For 8 crystals that contain silicon, the table gives density of states near the Fermi level and volume per atom as calculated with r2SCAN in VASP. The mean atomic mass is not a calculated result but follows from the formula. Calculations of this kind do not show whether all these crystals can be made. Some exist only on paper.

```
crystal	structure	DOS within 0.2 eV of the Fermi level (states/eV per atom)	mean atomic mass (u)	volume per atom (Å³)
VSi4C5	R3m	0.1	22.33	10.6
LiCu2Si	Heusler	0.2	40.53	11.6
TiVSi4	F222	0.3	35.19	13.2
NiPtRu2Si4	Pm	0.2	71.03	13.5
Ti3MoSi3Ge	Pmm2	0.5	49.55	14.8
Ti3MoSi2Ge2	Pmm2	0.5	55.12	15.4
HfSi3Ge2C2	Pm	0.1	54.00	16.4
SiGe5Sn2	R3m	0.0	78.58	25.4
```

The volume per atom ranges from 10.6 Å³ for VSi4C5 to 25.4 Å³ for SiGe5Sn2. In most cases, the crystals with the higher mean atomic mass also have the larger volume per atom. Compare NiPtRu2Si4 with HfSi3Ge2C2: mean atomic mass 71.03 u against 54.00 u, volume per atom 13.5 Å³ against 16.4 Å³. The mean atomic mass of NiPtRu2Si4 is higher, and still its volume per atom is smaller.